## Volume per atom, extinction coefficient at 589 nm and density, crystals that contain molybdenum

Volume per atom, extinction coefficient at 589 nm and density were calculated for 13 crystals that contain molybdenum with r2SCAN in VASP 6.6.1 and are collected below. Mean atomic mass: taken from the formula, not computed.

\begin{tabular}{lrrrr}
\hline
crystal & volume per atom (Å³) & mean atomic mass (u) & extinction coefficient at 589 nm & density (g/cm³) \\
\hline
W2Mo4Si3 (C2) & 17.64 & 93 & 2.69 & 8.74 \\
Mo3SiGe5 (C2) & 14.75 & 75 & 2.64 & 8.49 \\
Mo2Si (P-31m) & 17.61 & 73 & 2.98 & 6.91 \\
MoPbO3 (cubic perovskite) & 12.79 & 70 & 2.28 & 9.12 \\
Mo3P2 (P4/mbm) & 14.07 & 70 & 4.36 & 8.26 \\
Mo3Si4Ge2 (C2) & 13.89 & 61 & 2.67 & 7.25 \\
Zr2TiMoN2 (Amm2) & 14.09 & 59 & 2.99 & 6.96 \\
BaMoO3 (cubic perovskite) & 13.18 & 56 & 1.25 & 7.08 \\
Ta2MoO8 (Cmm2) & 13.86 & 53 & 0.01 & 6.38 \\
SrMoO3 (I4/mcm) & 12.58 & 46 & 1.57 & 6.11 \\
Nb2MoO8 (Cmm2) & 14.00 & 37 & 0.00 & 4.42 \\
CaMoO3 (I4/mcm) & 11.90 & 37 & 1.48 & 5.13 \\
V2MoO8 (Cmm2) & 13.00 & 30 & 0.13 & 3.78 \\
\hline
\end{tabular}

Range of extinction coefficient at 589 nm: from 0.00 for Nb2MoO8 to 4.36 for Mo3P2. Crystals with a higher extinction coefficient at 589 nm mostly have a higher mean atomic mass as well. Zr2TiMoN2 and Mo3SiGe5 go against the trend. Extinction coefficient at 589 nm: 2.99 and 2.64. Mean atomic mass: 59 u and 75 u, so the mean atomic mass of Zr2TiMoN2 is lower. One more deviation concerns Mo3P2 and W2Mo4Si3. Of the two, Mo3P2 has the higher extinction coefficient at 589 nm, 4.36 to 2.69. Its mean atomic mass (70 u) is nevertheless lower than that of W2Mo4Si3 (93 u). The extinction coefficient at 589 nm of W2Mo4Si3 (2.69) is close to that of Mo3Si4Ge2 (2.67), but their mean atomic mass values are 93 u and 61 u.